The table below lists the volume per atom and formation energy of 6 crystals that contain titanium, as I calculated them with SevenNet-l3i5 in SevenNet. I did not calculate the mean atomic mass. It follows directly from the formula of each crystal.

```
crystal	structure	mean atomic mass (u)	volume per atom (Å³)	formation energy (eV/atom)
Zr4Ti4CuAg3	I4mm	78.6	18.915	-0.08
TiAlCoPt	P4mm	82.2	13.940	-0.78
HfTiSi2	Pmn2_1	70.6	16.094	-0.79
LiTiO2	I4_1/amd	21.7	8.877	-2.63
SrHfTiPbO6	Pmmm	61.7	13.338	-2.83
Sc2TiSiO7	Cm	25.3	12.608	-3.22
```

The formation energy of Zr4Ti4CuAg3, -0.08 eV/atom, is the highest in the table, and that of Sc2TiSiO7, -3.22 eV/atom, is the lowest. Where the mean atomic mass is higher, the formation energy tends to be higher too. The tendency does not hold for TiAlCoPt and Zr4Ti4CuAg3. The mean atomic mass of TiAlCoPt is higher (82.2 u against 78.6 u), but its formation energy (-0.78 eV/atom) is lower than that of Zr4Ti4CuAg3 (-0.08 eV/atom). Separating out the 3 crystals that contain oxygen gives a mean formation energy of -2.89 eV/atom for them and -0.55 eV/atom for the rest.